Films that contain barium, computed minimum direct gap, electron affinity, surface energy and mean nearest-neighbour distance

For 14 films that contain barium, minimum direct gap, electron affinity, surface energy and mean nearest-neighbour distance were calculated with r2SCAN, using VASP. The results are tabulated below.

| crystal | crystal structure | film | minimum direct gap (eV) | electron affinity (eV) | surface energy (J/m²) | mean nearest-neighbour distance (Å) |
|---|---|---|---|---|---|---|
| BaCSNCl(010) | P2_1/m | 7.0 Å | 4.37 | 1.33 | 0.3 | 1.97 |
| BaAg2SnS4(010) | I222 | 7.1 Å | 2.05 | 3.88 | 0.3 | 2.50 |
| Ba2YTaO6(110) | Fm-3m | 6.0 Å | 2.68 | 2.51 | 1.4 | 2.11 |
| BaMgSi(100) | P4/nmm | 4.6 Å | 0.63 | 1.42 | 0.6 | 2.84 |
| Ba2TlPCl2(11-20) | P-6m2 | 8.9 Å | 0.70 | 2.15 | 0.4 | 3.02 |
| BaO2(110) | I4/mmm | 13.3 Å | 2.79 | 0.57 | 0.5 | 1.89 |
| BaCuO2(001) | Cmcm | 4.0 Å | 0.71 | 3.25 | 0.7 | 2.02 |
| BaSrF4(100) | P4/nmm | 8.4 Å | 6.31 | 0.48 | 0.5 | 2.50 |
| BaSnS2(010) | P2_1/c | 12.1 Å | 2.36 | 1.72 | 0.2 | 2.69 |
| BaClF(100) | P4/nmm | 4.4 Å | 6.39 | 1.18 | 0.4 | 2.71 |
| BaSe(110) | rock salt | 6.9 Å | 1.45 | 2.21 | 0.7 | 3.25 |
| BaCdAsF(100) | P4/nmm | 8.8 Å | 1.25 | 2.33 | 0.7 | 2.62 |
| BaS(11-20) | NiAs type | 4.4 Å | 2.86 | 1.99 | 0.5 | 2.99 |
| BaRu2As2(101) | I4/mmm | 3.9 Å | 0.22 | 4.13 | 1.3 | 2.59 |

Electron affinity ranges from 0.48 eV for BaSrF4(100) to 4.13 eV for BaRu2As2(101). The table shows minimum direct gap falling as electron affinity rises. Crystals with a larger electron affinity mostly have a smaller minimum direct gap. The tendency does not hold for Ba2YTaO6(110) and BaMgSi(100). Despite a larger electron affinity (2.51 eV against 1.42 eV), Ba2YTaO6(110) has a larger minimum direct gap, 2.68 eV against 0.63 eV.